# Computed ionisation energy, minimum direct gap and electron affinity for a set of single layers

For 9 single layers, the table reports the ionisation energy, minimum direct gap and electron affinity. All entries come from optB88-vdW calculations that we run in SIESTA. We relax all crystal structures with rev-vdW-DF2 before these calculations.

```json
[
  {"crystal": "Ge4Se3S", "ionisation energy (eV)": 4.8, "minimum direct gap (eV)": 1.3, "electron affinity (eV)": 3.43},
  {"crystal": "Ge2SeS", "ionisation energy (eV)": 4.8, "minimum direct gap (eV)": 1.5, "electron affinity (eV)": 3.40},
  {"crystal": "BAs", "ionisation energy (eV)": 5.1, "minimum direct gap (eV)": 0.9, "electron affinity (eV)": 4.14},
  {"crystal": "ScHO2", "ionisation energy (eV)": 5.5, "minimum direct gap (eV)": 4.5, "electron affinity (eV)": 0.96},
  {"crystal": "Sb2Se3", "ionisation energy (eV)": 5.5, "minimum direct gap (eV)": 1.0, "electron affinity (eV)": 4.55},
  {"crystal": "Pb3SO6", "ionisation energy (eV)": 6.1, "minimum direct gap (eV)": 2.8, "electron affinity (eV)": 3.33},
  {"crystal": "BN", "ionisation energy (eV)": 6.1, "minimum direct gap (eV)": 4.7, "electron affinity (eV)": 1.39},
  {"crystal": "Sc2Ge2S5", "ionisation energy (eV)": 6.2, "minimum direct gap (eV)": 1.1, "electron affinity (eV)": 5.10},
  {"crystal": "SnPbCl2O2", "ionisation energy (eV)": 7.1, "minimum direct gap (eV)": 2.5, "electron affinity (eV)": 5.07}
]
```

The minimum direct gap and the electron affinity run in opposite directions: where the minimum direct gap is larger, the electron affinity is usually smaller. The trend does not hold for Sc2Ge2S5 and BAs. Although the minimum direct gap of Sc2Ge2S5 is larger (1.1 eV against 0.9 eV), its electron affinity is larger (5.10 eV against 4.14 eV).